## Substitution energy and maximum gap near the Fermi level across a set of bismuth-doped crystals

The table below lists the substitution energy and maximum gap near the Fermi level of 15 bismuth-doped crystals, all calculated with r2SCAN in VASP 6.6.1.

```
crystal     crystal structure                      defect  substitution energy (eV)  max. gap near the Fermi level (eV)
SrCaTi2O6               I-42m  Bi-doped, cell of 40 atoms                      5.95                               2.782
Zr3TiO8                 I-42m  Bi-doped, cell of 24 atoms                      8.79                               2.338
Sr2SnO4                  Cmce  Bi-doped, cell of 28 atoms                      3.42                               2.138
ZnAlGaS4                  I-4  Bi-doped, cell of 35 atoms                      3.47                               1.830
SiB3                     Imma  Bi-doped, cell of 64 atoms                      2.87                               1.331
Si3Ge3N8                   R3  Bi-doped, cell of 28 atoms                      4.87                               1.231
TiSiC2                   P3m1  Bi-doped, cell of 36 atoms                      4.63                               1.138
TiZn2O4                P4_322  Bi-doped, cell of 28 atoms                      8.00                               1.052
AlGa5As3P3                 Pm  Bi-doped, cell of 24 atoms                      1.72                               1.041
MgTe                NiAs type  Bi-doped, cell of 48 atoms                      2.61                               1.012
BeCd3S4                 P-43m  Bi-doped, cell of 32 atoms                      3.54                               0.834
MgSnAsP            I2_12_12_1  Bi-doped, cell of 32 atoms                      1.35                               0.410
CdCu2SiTe4              I-42m  Bi-doped, cell of 32 atoms                      1.36                               0.405
NaAlTeS                  Pmm2  Bi-doped, cell of 32 atoms                      1.37                               0.262
SiGe                     Imm2  Bi-doped, cell of 32 atoms                      1.72                               0.246
```

No crystal in the table exceeds Bi-doped SrCaTi2O6 in maximum gap near the Fermi level (2.782 eV), and none falls below Bi-doped SiGe (0.246 eV). Crystals with a higher substitution energy mostly have a larger maximum gap near the Fermi level as well, although this is a tendency rather than a strict rule. The tendency does not hold for Bi-doped TiZn2O4 and Bi-doped Sr2SnO4. The substitution energy of Bi-doped TiZn2O4 is higher, 8.00 eV against 3.42 eV, but its maximum gap near the Fermi level, 1.052 eV, is smaller than that of Bi-doped Sr2SnO4, 2.138 eV. If we take only the 4 crystals that contain oxygen, we find a mean maximum gap near the Fermi level of 2.078 eV, compared with 0.885 eV for all others.

We treat the defects as neutral, and the defect energies are given for exchange of atoms with the pure elements.